# Crystals of three elements: calculated Poisson's ratio and elastic constant C33

For 13 crystals of three elements, the Poisson's ratio and elastic constant C33 were calculated with PET-OMAD-S in UPET. The results are given in the following table.

| crystal | structure | Poisson's ratio | C33 (GPa) |
|---|---|---|---|
| Al2PN | P-4m2 | 0.272 | 176.23 |
| TaGe2Sn | P3m1 | 0.445 | 107.59 |
| CuInS2 | I-42d | 0.360 | 89.80 |
| TiTaN2 | P-6m2 | 0.238 | 663.84 |
| Ti5AlSb2 | I4/mcm | 0.276 | 194.94 |
| In3AsP2 | I-4m2 | 0.295 | 85.23 |
| KSnP | P6_3mc | 0.256 | 49.33 |
| YAsO4 | I4_1/amd | 0.313 | 307.68 |
| NaHF2 | I4/mcm | 0.281 | 60.34 |
| KInTe2 | I4/mcm | 0.251 | 49.43 |
| ZnSiN2 | R-3m | 0.298 | 523.83 |
| Ti4CN3 | P4/mmm | 0.234 | 571.54 |
| In2Pt8Bi | P4/mmm | 0.373 | 221.60 |

At 0.445, the Poisson's ratio of TaGe2Sn is the highest in this set. That of Ti4CN3, at 0.234, is the lowest. Comparing Poisson's ratio with elastic constant C33 across the table does not reveal a consistent trend. Averaged over the 3 crystals that contain titanium, the Poisson's ratio is 0.249. For the others, the average is 0.314.